I ran PBE calculations in SIESTA 5.4.2 for 7 films with (11-20) faces and collected their mean nearest-neighbour distance, work function, density of states near the Fermi level and surface energy in the table below.

| crystal | crystal structure | film | mean nearest-neighbour distance (Å) | work function (eV) | DOS within 0.2 eV of the Fermi level (states/eV per atom) | surface energy (J/m²) |
|---|---|---|---|---|---|---|
| Ti4C3N(11-20) | R-3m | 6.1 Å | 2.012 | 3.1 | 0.469 | 3.5 |
| TaN(11-20) | WC type | 5.8 Å | 2.121 | 4.0 | 0.600 | 3.2 |
| WN(11-20) | WC type | 14.4 Å | 2.167 | 4.2 | 0.515 | 1.9 |
| AlCoNi(11-20) | P3m1 | 5.2 Å | 2.399 | 4.0 | 1.131 | 2.0 |
| PtTeS(11-20) | P3m1 | 7.7 Å | 2.466 | 5.1 | 0.709 | 0.8 |
| CdCu2Sn(11-20) | P-6m2 | 8.4 Å | 2.577 | 4.1 | 0.441 | 0.9 |
| CaAlSi(11-20) | P-6m2 | 4.2 Å | 2.667 | 3.4 | 1.183 | 1.1 |

I find the highest surface energy for Ti4C3N(11-20), 3.5 J/m², and the lowest surface energy for PtTeS(11-20), 0.8 J/m². Surface energy and mean nearest-neighbour distance broadly move in opposite directions. Most crystals with a higher surface energy have a smaller mean nearest-neighbour distance.

An example against the trend: CaAlSi(11-20) has a higher surface energy than PtTeS(11-20), 1.1 J/m² compared with 0.8 J/m², and still a larger mean nearest-neighbour distance, 2.667 Å compared with 2.466 Å. Crystals that contain nitrogen (3 of them) average 2.9 J/m² in surface energy, while the remaining ones average 1.2 J/m².